## Calculated density of states near the Fermi level and volume per atom for crystals that contain vanadium

For 11 crystals that contain vanadium, the density of states near the Fermi level and volume per atom given here come from PBEsol calculations run in VASP 6.6.1.

\begin{tabular}{lrr}
\hline
crystal & DOS within 0.2 eV of the Fermi level (states/eV per atom) & volume per atom (Å³) \\
\hline
TiVSi (half-Heusler) & 1.09 & 17.370 \\
V5Ir (Cmmm) & 0.78 & 13.000 \\
NaVO2 (R-3m) & 0.76 & 10.206 \\
Ta3VC2N2 (P3m1) & 0.58 & 10.452 \\
V2AlC (P6\_3/mmc) & 0.55 & 11.706 \\
Hf3VN4 (P4/mmm) & 0.48 & 10.798 \\
TiNbV2N4 (P3m1) & 0.46 & 10.772 \\
VH2 (fluorite) & 0.46 & 6.021 \\
Ta2NbVC3 (R3m) & 0.44 & 11.585 \\
Hf4VCN4 (R3m) & 0.43 & 10.952 \\
VW2Si3Ge3 (I4mm) & 0.30 & 13.892 \\
\hline
\end{tabular}

The density of states near the Fermi level of TiVSi, 1.09 states/eV per atom, is the highest density of states near the Fermi level listed, while that of VW2Si3Ge3, 0.30 states/eV per atom, is the lowest density of states near the Fermi level. The volume per atom and the density of states near the Fermi level show no clear relation in this table.

Whether all of these crystals can be made is beyond what such calculations show. A few exist only as computed structures.